## Table of transverse speed of sound, Poisson's ratio, maximum zone-centre phonon frequency without LO shift and longitudinal speed of sound for crystals that contain copper

SevenNet-0 calculations in SevenNet gave the transverse speed of sound, Poisson's ratio, maximum zone-centre phonon frequency without LO shift and longitudinal speed of sound listed here for 9 crystals that contain copper.

\begin{tabular}{lrrrrr}
\hline
crystal & structure & transverse speed of sound (km/s) & Poisson's ratio & max. phonon at Γ, no LO shift (cm⁻¹) & longitudinal speed of sound (km/s) \\
\hline
Ti2GaCuO6 & R3 & 3.2 & 0.3568 & 645.48 & 6.742 \\
Ni2CuS4 & spinel & 2.5 & 0.3723 & 450.05 & 5.651 \\
Co9Cu5 & Amm2 & 2.3 & 0.3677 & 254.36 & 5.085 \\
CoNiCu2 & I-4m2 & 2.3 & 0.3750 & 231.87 & 5.052 \\
CuIr & WC type & 2.1 & 0.3801 & 214.25 & 4.752 \\
NiCu2Pt & C2/m & 2.1 & 0.3761 & 251.72 & 4.601 \\
CuAgSi4As6 & Cm & 1.8 & 0.3891 & 339.85 & 4.194 \\
Cu3AgPt & R3m & 1.8 & 0.3736 & 228.44 & 4.100 \\
Cu3Ag9Sn4 & Pm & 1.1 & 0.4316 & 154.94 & 3.207 \\
\hline
\end{tabular}

A tendency showed between maximum zone-centre phonon frequency without LO shift and longitudinal speed of sound: the two mostly rose together. CuAgSi4As6 and CoNiCu2 did not fit the tendency. CuAgSi4As6 had the higher maximum zone-centre phonon frequency without LO shift, 339.85 cm⁻¹ against 231.87 cm⁻¹, and still the lower longitudinal speed of sound, 4.194 km/s against 5.052 km/s.